Comparing band gap and volume per atom in crystals of space group R-3m

Each row of the table is one of 14 crystals of space group R-3m, and the columns give the band gap and volume per atom. These numbers were not measured but calculated, with PBE+D4 in VASP.

| crystal | band gap (eV) | volume per atom (Å³) |
|---|---|---|
| Bi2Se3 | 0.1 | 28.145 |
| Sb2Se3 | 0.0 | 26.250 |
| NaInO2 | 2.0 | 12.630 |
| LiAlO2 | 6.4 | 8.041 |
| NaHF2 | 6.9 | 12.166 |
| In2Se3 | 0.0 | 24.925 |
| MgI2 | 3.2 | 33.771 |
| Sb | 0.0 | 29.686 |
| AgHF2 | 1.6 | 14.425 |
| Sr2HN | 1.8 | 19.488 |
| Mg3ZnO4 | 3.3 | 9.525 |
| CuCl2 | 0.0 | 19.691 |
| As2Se3 | 0.2 | 22.385 |
| Sb2Te3 | 0.0 | 31.424 |

The crystal with the largest volume per atom is MgI2 (33.771 Å³), and the one with the smallest volume per atom is LiAlO2 (8.041 Å³). As a rule, crystals with a larger band gap have a smaller volume per atom, though the rule does not hold in every case.

One exception is given by MgI2 and CuCl2, with values of band gap of 3.2 eV and 0.0 eV and values of volume per atom of 33.771 Å³ and 19.691 Å³. Here the crystal with the larger band gap, MgI2, has the larger volume per atom. If we pick out the 3 crystals that contain oxygen, their mean volume per atom comes to 10.065 Å³. The others have a mean volume per atom of 23.851 Å³. Consider the series As2Se3 22.385 Å³, Sb2Se3 26.250 Å³, Bi2Se3 28.145 Å³. Only one element changes here, each time to the next one down the same group, and the volume per atom goes up at each step.